Point defects in crystals that contain tellurium compared by maximum gap near the Fermi level, distance to the site's neighbours and change in volume per atom

Here we compare 13 point defects in crystals that contain tellurium. For each one the table gives the maximum gap near the Fermi level, distance to the site's neighbours and change in volume per atom. The values come from rev-vdW-DF2 calculations in VASP 6.6.1.

| crystal | crystal structure | defect | max. gap near the Fermi level (eV) | mean distance to neighbours (Å) | change in volume (%) |
|---|---|---|---|---|---|
| ScGe2SbTe5 | P3m1 | Hg-doped, cell of 36 atoms | 0.42 | 3.131 | −0.428 |
| Ge2BiAsTe5 | P3m1 | 20% Br | 0.50 | 3.107 | 2.484 |
| Ge4TeSe2S | Pm | I-doped, cell of 32 atoms | 0.34 | 3.041 | −0.083 |
| WMoTe3S | P3m1 | I-doped, cell of 24 atoms | 0.38 | 2.787 | 3.992 |
| Ge4TeSeS2 | Pm | 6.25% Ga | 0.41 | 2.750 | −0.651 |
| IrTe6I3 | R-3c | Ru-doped, cell of 40 atoms | 0.63 | 2.668 | −0.597 |
| W2TeSe3 | P3m1 | 16.7% Cl | 0.24 | 2.614 | −0.852 |
| WMoTeSe3 | P3m1 | Nb-doped, cell of 36 atoms | 0.38 | 2.589 | 0.218 |
| WMoTe4 | P-6m2 | Se-doped, cell of 24 atoms | 0.74 | 2.560 | −1.152 |
| MoTeSe | P-6m2 | 12.5% As | 0.34 | 2.559 | −1.292 |
| WTe2 | P6_3/mmc | 6.25% P | 0.32 | 2.412 | −2.109 |
| W4Te3Se5 | Cm | 20% P | 0.31 | 2.405 | −1.202 |
| W4TeSe3S4 | Pm | 25% Cr | 0.36 | 2.399 | −2.333 |

Crystals with a larger change in volume per atom mostly have a larger distance to the site's neighbours as well. An exception is I-doped WMoTe3S against Hg-doped ScGe2SbTe5. Its change in volume per atom is larger (3.992 % against −0.428 %), yet its distance to the site's neighbours is smaller (2.787 Å against 3.131 Å). The change in volume per atom of I-doped WMoTe3S is 3.992 %. This is the largest value here. The smallest value belongs to W4TeSe3S4 with 25% Cr, at −2.333 %.